**Results for crystals with the zinc-blende structure: maximum zone-centre phonon frequency without LO shift, lattice parameter a and Debye temperature**

Below are the maximum zone-centre phonon frequency without LO shift, lattice parameter a and Debye temperature of 14 crystals with the zinc-blende structure. They were calculated with UPET, using PET-OMat-S.

```
crystal  max. phonon at Γ, no LO shift (cm⁻¹)  a (Å)  elastic Debye temperature (K)
CdTe                                    129.3   6.63                            153
MgTe                                    224.4   6.51                            158
GePb                                    171.9   6.45                            183
HgSe                                    114.4   6.27                            149
CuI                                     123.3   6.06                            161
CuBr                                    123.3   5.70                            183
MgS                                     322.2   5.70                            365
ZnS                                     259.6   5.45                            353
CuCl                                    135.3   5.40                            194
SnC                                     543.5   5.08                            471
NbC                                     566.2   4.86                            406
ZnO                                     361.6   4.63                            398
MgO                                     489.0   4.62                            634
CoN                                     575.4   4.25                            363
```

A higher maximum zone-centre phonon frequency without LO shift generally went together with a higher Debye temperature. Against this tendency, the Debye temperature of CoN (363 K) was lower than that of MgO (634 K), even though its maximum zone-centre phonon frequency without LO shift was higher (575.4 cm⁻¹ against 489.0 cm⁻¹). MgTe also departed from the tendency when compared with CuBr. Its maximum zone-centre phonon frequency without LO shift was higher (224.4 cm⁻¹ against 123.3 cm⁻¹), but its Debye temperature was lower (158 K against 183 K). The 3 crystals that contain copper had a mean maximum zone-centre phonon frequency without LO shift of 127.3 cm⁻¹, the others one of 341.6 cm⁻¹. Of all entries, the maximum zone-centre phonon frequency without LO shift of CoN was highest (575.4 cm⁻¹), and that of HgSe was lowest (114.4 cm⁻¹).